Effective electron mass and band gap of 11 crystals that contain gallium, from TASK calculations in VASP. Crystal structures relaxed with HSE06 before these calculations. Mean atomic mass comes from the formula alone.

```
crystal             electron mass (mₑ)  mean atomic mass (u)  band gap (eV)
LuGaO3 (R-3c)                    0.458                  58.5           5.82
LaGaO3 (R-3c)                    0.557                  51.3           5.45
KGaO2 (R-3m)                     0.407                  35.2           5.40
LiGaO2 (R-3m)                    0.405                  27.2           5.07
GaAsO3 (R3m)                     0.382                  38.5           4.32
GaBN2 (R3m)                      0.414                  27.1           3.94
AlGaTeS2 (Imm2)                  0.462                  57.7           2.98
ZnGa2SiAs4 (I-42m)               0.168                  66.6           1.70
GaAs (wurtzite)                  0.075                  72.3           1.51
GaCuS2 (R-3m)                    0.324                  49.3           1.34
Ga2BAs2P (Imm2)                  0.292                  55.2           0.86
```

- Effective electron mass is largest for LaGaO3 (0.557 mₑ) and smallest for GaAs (0.075 mₑ).
- Where effective electron mass is larger, band gap is mostly larger as well.
- Against the trend, AlGaTeS2 has a larger effective electron mass than KGaO2, 0.462 mₑ against 0.407 mₑ, while its band gap of 2.98 eV is smaller than the 5.40 eV of KGaO2.
- Mean effective electron mass: 0.229 mₑ for the 4 crystals that contain arsenic, 0.432 mₑ for the rest.
- Similar effective electron mass, different band gap: LuGaO3 has 0.458 mₑ and 5.82 eV, AlGaTeS2 has 0.462 mₑ and 2.98 eV.